Density, formation energy and mean nearest-neighbour distance for a set of crystals that contain carbon

VASP calculations at the PBEsol level gave the density, formation energy and mean nearest-neighbour distance of 9 crystals that contain carbon shown in the table.

<table>
<tr><th>crystal</th><th>density (g/cm³)</th><th>formation energy (eV/atom)</th><th>mean nearest-neighbour distance (Å)</th></tr>
<tr><td>Si6SnC (Pm)</td><td>3.3</td><td>0.16</td><td>2.160</td></tr>
<tr><td>Si6GeC3 (R3m)</td><td>3.3</td><td>0.29</td><td>1.963</td></tr>
<tr><td>Cs4PdPtC4 (P-3m1)</td><td>5.2</td><td>0.00</td><td>2.214</td></tr>
<tr><td>Zr2Ti2C3N (R-3m)</td><td>6.1</td><td>−1.12</td><td>2.212</td></tr>
<tr><td>HfV2SiC4 (P3m1)</td><td>6.3</td><td>0.00</td><td>1.942</td></tr>
<tr><td>Nb2SnC (P6_3/mmc)</td><td>8.5</td><td>−0.54</td><td>2.379</td></tr>
<tr><td>HfNb2CN2 (I4/mmm)</td><td>10.2</td><td>−1.20</td><td>2.204</td></tr>
<tr><td>Hf4AlInC2 (P-6m2)</td><td>10.9</td><td>−0.77</td><td>2.447</td></tr>
<tr><td>Hf3WMo2C3N3 (P31m)</td><td>12.5</td><td>−0.74</td><td>2.196</td></tr>
</table>

A higher formation energy usually goes together with a lower density in this table. The trend is broken by Nb2SnC and Zr2Ti2C3N. With −0.54 eV/atom, Nb2SnC has a higher formation energy than Zr2Ti2C3N with −1.12 eV/atom, but the density of Nb2SnC (8.5 g/cm³) is higher than that of Zr2Ti2C3N (6.1 g/cm³). The same kind of exception occurs for Hf3WMo2C3N3 and HfNb2CN2. Although Hf3WMo2C3N3 has the higher formation energy of the two (−0.74 eV/atom against −1.20 eV/atom), its density is higher: 12.5 g/cm³ against 10.2 g/cm³.